## Results on band gap, mean nearest-neighbour distance and energy above the bulk for single layers

For 8 single layers, the band gap, mean nearest-neighbour distance and energy above the bulk have been calculated with r2SCAN+D3(BJ), using VASP. The results are collected in the table below.

| crystal | band gap (eV) | mean nearest-neighbour distance (Å) | energy above the bulk (J/m²) |
|---|---|---|---|
| GeSnBi4Se8 | 0.000 | 2.82 | 0.34 |
| CoO2 | 0.000 | 1.86 | 0.36 |
| ZrTaSe2S2 | 0.000 | 2.53 | 0.41 |
| TiSn2Se3S3 | 0.342 | 2.53 | 0.30 |
| ScSbSe3 | 1.408 | 2.72 | 0.39 |
| AgBiP2Se6 | 1.855 | 2.33 | 0.29 |
| Ga3In3Se4S2 | 2.067 | 2.47 | 0.25 |
| Ga2InSe3 | 2.136 | 2.50 | 0.26 |

A higher energy above the bulk is, for the most part, accompanied by a smaller band gap. This does not hold for ScSbSe3 and GeSnBi4Se8. The energy above the bulk is 0.39 J/m² for ScSbSe3 and 0.34 J/m² for GeSnBi4Se8, while the band gap is 1.408 eV and 0.000 eV, so the band gap of ScSbSe3 is larger.